Below you'll find the volumes per atom of 15 crystals that contain lanthanum. Everything was calculated in Quantum ESPRESSO at the LDA level. The mean atomic mass is fixed by the formula alone and isn't an output of the calculations.

| crystal | structure | mean atomic mass (u) | volume per atom (Å³) |
|---|---|---|---|
| La2SbAs | P4/mmm | 119 | 30.4 |
| La2AsP | P4/mmm | 96 | 27.1 |
| LaSn3 | Cu3Au type | 124 | 25.8 |
| La2ScTi | Pmm2 | 93 | 25.0 |
| LiLaCdSb2 | Pmmm | 100 | 24.4 |
| LaYI2O2 | Imma | 86 | 23.5 |
| LaSiO | R-3m | 61 | 19.3 |
| La2Pd4As3P | Amm2 | 96 | 18.2 |
| LaPd2AsP | I4mm | 92 | 17.7 |
| BaLaAlO4 | I4mm | 52 | 13.1 |
| LaYTa2O8 | P2 | 60 | 12.5 |
| SrLaAlO4 | I4mm | 45 | 12.2 |
| La2AlInO6 | R-3 | 52 | 12.0 |
| CaLaAlO4 | I4mm | 39 | 11.6 |
| LiLaP2O7 | I-4m2 | 29 | 10.2 |

There's a general trend here: the higher the mean atomic mass, the larger the volume per atom, more or less. One exception is La2Pd4As3P against LaYI2O2: La2Pd4As3P has the higher mean atomic mass (96 u versus 86 u), but its volume per atom is smaller, 18.2 Å³ versus 23.5 Å³. If you split off the 8 crystals that contain oxygen, their average volume per atom is 14.3 Å³, compared with 24.1 Å³ for the others.